### Results for films with (110) faces: surface energy and mean nearest-neighbour distance

For each of 20 films with (110) faces, the table gives surface energy and mean nearest-neighbour distance. Values are results of SevenNet-0+D3(BJ) calculations carried out with SevenNet.

| crystal | crystal structure | film | surface energy (J/m²) | mean nearest-neighbour distance (Å) |
|---|---|---|---|---|
| Cs3I2Br(110) | P4/mmm | 6.3 Å | 0.154 | 3.7842 |
| RbI(110) | CsCl type | 12.3 Å | 0.191 | 3.7770 |
| Cs2TiBr2Cl4(110) | Imm2 | 18.0 Å | 0.138 | 2.6810 |
| CdSe(110) | zinc blende | 12.9 Å | 0.453 | 2.6238 |
| GaCuTe2(110) | I-42d | 8.5 Å | 0.512 | 2.5529 |
| ScNiSb(110) | half-Heusler | 8.5 Å | 1.548 | 2.5449 |
| MgSe(110) | zinc blende | 8.4 Å | 0.688 | 2.5205 |
| LiCl(110) | rock salt | 20.0 Å | 0.552 | 2.4702 |
| SrO(110) | rock salt | 7.2 Å | 1.264 | 2.3845 |
| SnS2(110) | Pa-3 | 4.5 Å | 0.176 | 2.3141 |
| Ba3ZnN2O(110) | P4/mmm | 14.4 Å | 0.448 | 2.2827 |
| ZrNF(110) | half-Heusler | 9.1 Å | 1.085 | 2.1480 |
| InAlN2(110) | I-42d | 8.4 Å | 2.017 | 1.9211 |
| ZrTiO4(110) | C2/m | 10.9 Å | 0.819 | 1.9194 |
| Ta2O5(110) | Cmmm | 7.4 Å | 0.764 | 1.9001 |
| Al2O3(110) | C2/m | 5.7 Å | 1.750 | 1.7909 |
| SiO2(110) | rutile | 8.8 Å | 1.736 | 1.7439 |
| HfSiO4(110) | I4_1/amd | 7.0 Å | 1.570 | 1.7251 |
| Sc2Si2O7(110) | C2/m | 10.2 Å | 1.139 | 1.7165 |
| SiGeO4(110) | C222_1 | 15.0 Å | 1.175 | 1.6508 |

The mean nearest-neighbour distance and the surface energy broadly move in opposite directions: a larger mean nearest-neighbour distance usually comes with a lower surface energy. A counterexample is ScNiSb(110) against Ta2O5(110): its mean nearest-neighbour distance is larger (2.5449 Å against 1.9001 Å), but its surface energy of 1.548 J/m² is higher than the 0.764 J/m² of Ta2O5(110). The largest mean nearest-neighbour distance in the table belongs to Cs3I2Br(110) (3.7842 Å), the smallest to SiGeO4(110) (1.6508 Å). InAlN2(110) and Ta2O5(110) have nearly the same mean nearest-neighbour distance (1.9211 Å and 1.9001 Å) but clearly different surface energies (2.017 J/m² and 0.764 J/m²).